## On the defect formation energy and maximum gap near the Fermi level of point defects in crystals that contain nitrogen

The following table gathers calculated defect formation energy and maximum gap near the Fermi level for 15 point defects in crystals that contain nitrogen. The calculations were performed in Quantum ESPRESSO at the PBEsol level.

| crystal | crystal structure | defect | defect formation energy (eV) | max. gap near the Fermi level (eV) |
|---|---|---|---|---|
| GaN | wurtzite | N-on-Ga antisite, cell of 36 atoms | 8.755 | 0.972 |
| Ga2InN3 | P3m1 | In interstitial, cell of 37 atoms | 6.639 | 0.528 |
| Ca2BrN | R-3m | Ca vacancy, +2.25% biaxial strain in the (0001) plane, cell of 27 atoms | 5.181 | 2.292 |
| Sc3InN4 | R-3m | In vacancy, cell of 31 atoms | 4.947 | 0.889 |
| Ga3InN4 | P3m1 | N vacancy (site 2 of 4), cell of 31 atoms | 3.415 | 1.057 |
| Si2GeN4 | Pm | N vacancy (site 7 of 8), cell of 27 atoms | 2.542 | 0.949 |
| GaAl3N4 | P3m1 | Ga-on-Al antisite (site 1 of 3), +3% biaxial strain in the (0001) plane, cell of 32 atoms | 1.731 | 2.804 |
| ScGaN2 | P3m1 | Li interstitial, cell of 37 atoms | 1.206 | 2.023 |
| HfSi2N4 | R3m | Si-on-Hf antisite (4-fold site), cell of 28 atoms | 0.870 | 2.139 |
| MgGeN2 | P3m1 | Mg-on-Ge antisite, cell of 36 atoms | 0.578 | 0.684 |
| Y3Sc2GaN6 | P3m1 | Sc-on-Y antisite (site 3 of 3), cell of 36 atoms | -0.408 | 0.284 |
| SiGe5N8 | I-4 | Si-on-Ge antisite (site 1 of 2), cell of 28 atoms | -2.288 | 2.115 |
| Mg2SiGeN4 | Pc | Si-on-Ge antisite, cell of 32 atoms | -2.331 | 3.382 |
| YScInN3 | P3m1 | Y-on-In antisite, cell of 24 atoms | -3.809 | 0.891 |
| YSc2InN4 | I-4m2 | Y-on-In antisite, cell of 32 atoms | -4.081 | 0.522 |

No crystal in the table exceeds the N-on-Ga antisite in GaN in defect formation energy (8.755 eV), and none falls below the Y-on-In antisite in YSc2InN4 (-4.081 eV). Knowing the maximum gap near the Fermi level of a crystal in this set would tell one little about its defect formation energy. The In vacancy in Sc3InN4 and the Y-on-In antisite in YScInN3 have almost the same maximum gap near the Fermi level (0.889 eV and 0.891 eV), but clearly different defect formation energies: 4.947 eV and -3.809 eV. For the other crystals the mean defect formation energy is 2.604 eV, while for the 3 that contain yttrium it is -2.766 eV. In what follows the defects carry no charge, and the pure elements serve as the reference for atoms added or removed.